The table below gives the minimum direct gap, heat capacity at 300 K and Young's modulus of 7 crystals that contain arsenic, calculated with PBEsol in VASP 6.6.1.

\begin{tabular}{lrrrr}
\hline
crystal & structure & minimum direct gap (eV) & isobaric heat capacity at 300 K (J/(K·mol of atoms)) & Young's modulus (GPa) \\
\hline
YAsO4 & I4\_1/amd & 3.8 & 19 & 149 \\
BeSnAs2 & I-42d & 0.8 & 22 & 105 \\
LaAsO4 & I4\_1/a & 4.0 & 19 & 138 \\
Al4Sb3As & P3m1 & 0.2 & 23 & 75 \\
Al2AsP & P-4m2 & 1.3 & 21 & 108 \\
GaAl3As4 & R3m & 1.2 & 22 & 102 \\
Al3SbAsP & Cm & 0.8 & 22 & 94 \\
\hline
\end{tabular}

Of all the crystals listed, YAsO4 has the highest Young's modulus (149 GPa) and Al4Sb3As the lowest (75 GPa). Here Young's modulus and heat capacity at 300 K tend to go in opposite directions: where the Young's modulus is higher, the heat capacity at 300 K is mostly lower. It helps to group the crystals. Those that contain aluminium, 4 in all, have a mean Young's modulus of 95 GPa, while the others come to 131 GPa.